Crystals of space group Immm that contain oxygen and their computed mean nearest-neighbour distance and density

Using UPET with PET-OMat-S, the mean nearest-neighbour distance and density were calculated for 9 crystals of space group Immm that contain oxygen, and the table below presents them side by side. The mean atomic mass requires no calculation of the crystal at all, since it follows from the formula.

```
crystal,mean nearest-neighbour distance (Å),density (g/cm³),mean atomic mass (u)
Mg2ZnO3,2.1270,4.562,27
TaNbV2O8,2.0048,6.021,42
Ge3SnO8,1.9217,6.127,39
TiRu3O8,1.9668,6.177,40
Zn2CdO3,2.1555,7.057,49
Ce2HfO6,2.2486,8.093,62
Hf3SiO8,1.9264,8.337,58
Hf3GeO8,1.9965,8.506,61
Hf3SnO8,2.0934,8.521,65
```

Hf3SnO8 stands out with a density of 8.521 g/cm³, the highest in the table, while the density of Mg2ZnO3, at 4.562 g/cm³, is the lowest. If we order the crystals by density, we see that those with a higher density mostly also have a higher mean atomic mass, though not in every case.

Ge3SnO8 and TaNbV2O8 run against this tendency. Ge3SnO8 has the higher density (6.127 g/cm³ against 6.021 g/cm³), while its mean atomic mass of 39 u is lower than the 42 u of TaNbV2O8. Among the crystals in the table, 4 contain hafnium. Their mean density is 8.364 g/cm³, whereas the mean for the others is 5.989 g/cm³. Along Hf3SiO8 8.337 g/cm³, Hf3GeO8 8.506 g/cm³, Hf3SnO8 8.521 g/cm³, where only one element changes down its group, the density increases from each crystal to the next.